Crystals of space group I-4m2, with calculated effective hole mass and minimum direct gap

Calculations with LAK in VASP 6.6.1 gave the effective hole mass and minimum direct gap shown here. The table contains 6 crystals of space group I-4m2. The structures used here come from an earlier relaxation with PBEsol.

```
crystal    hole mass (mₑ)  minimum direct gap (eV)
HfSi2GeO8           2.140                    2.490
Zn5TeS4             0.474                    2.101
In2CuPS2            0.375                    0.572
AlIn2AsP2           0.257                    1.919
Al3Sb2P             0.251                    1.440
Si5Sn               0.207                    0.782
```

The minimum direct gap mostly rises with the effective hole mass. Crystals with a larger effective hole mass usually show a larger minimum direct gap. Against the trend, the minimum direct gap of In2CuPS2 is smaller than that of Al3Sb2P, at 0.572 eV against 1.440 eV. This holds although the effective hole mass of In2CuPS2 is larger, at 0.375 mₑ against 0.251 mₑ. For the 3 crystals that contain phosphorus, the effective hole mass averages 0.294 mₑ. For all others it averages 0.940 mₑ. The largest effective hole mass in the table belongs to HfSi2GeO8, at 2.140 mₑ. The smallest belongs to Si5Sn, at 0.207 mₑ.